In this section we turn to 10 crystals that contain titanium, whose density of states near the Fermi level and shear modulus were calculated with rev-vdW-DF2 using CP2K and are set out in the table below.

```
crystal  structure  DOS within 0.2 eV of the Fermi level (states/eV per atom)  shear modulus (GPa)
TiB2        P6/mmm                                                       0.14                259.3
ZrTiC2      P4/mmm                                                       0.16                169.0
TiOs     CsCl type                                                       0.22                139.3
TiMoN2      P4/mmm                                                       0.60                122.7
Ti3InC       Pm-3m                                                       0.71                 90.1
TiSiC2       P-6m2                                                       0.11                 56.9
Ti2Si         R-3m                                                       0.54                 33.9
TiS2     CdI2 type                                                       0.16                 31.3
TiSeS         P3m1                                                       0.22                 25.9
TiSnSe4       C2/m                                                       0.38                 15.9
```

The shear moduli range from 15.9 GPa for TiSnSe4 up to 259.3 GPa for TiB2. If one sets the density of states near the Fermi level against the shear modulus, no consistent pattern emerges for these crystals.